For 12 crystals that contain oxygen we ran MACE-MPA-0 calculations in MACE. The table shows the resulting densities. We list the mean atomic mass for reference. It is obtained from the formula alone.

```
crystal            density (g/cm³)  mean atomic mass (u)
NaNO3 (R-3c)                 2.124                  17.0
TiSiO4 (C2/m)                3.768                  23.3
Sc2O3 (Pna2_1)               3.626                  27.6
NaGaO2 (P4/mmm)              5.017                  31.2
VSbO5 (Pm)                   4.569                  36.1
ZrNbGe2O8 (P-4m2)            5.828                  38.1
HfSiGeSnO8 (Imm2)            6.821                  43.8
HfSiO4 (P2_1/m)              6.893                  45.1
Zn2Sn3O8 (C2/m)              6.083                  47.3
Sr2TaGaO6 (I4/m)             6.829                  52.2
Ba2TaFeO6 (Fm-3m)            7.281                  60.7
PtO2 (rutile)               11.134                  75.7
```

- PtO2 comes out on top in density, at 11.134 g/cm³, while NaNO3 sits at the bottom with 2.124 g/cm³.
- Crystals with a higher mean atomic mass tend to have a higher density as well, though not in every case.
- The tendency does not hold for Sc2O3 and TiSiO4. The mean atomic mass of Sc2O3 is 27.6 u and that of TiSiO4 is 23.3 u, but the density of Sc2O3 (3.626 g/cm³) is lower than that of TiSiO4 (3.768 g/cm³).
- For Sc2O3 the larger volume per atom decides the comparison. At 12.63 Å³ against 10.28 Å³ for TiSiO4, it ends up less dense than TiSiO4 despite its heavier atoms.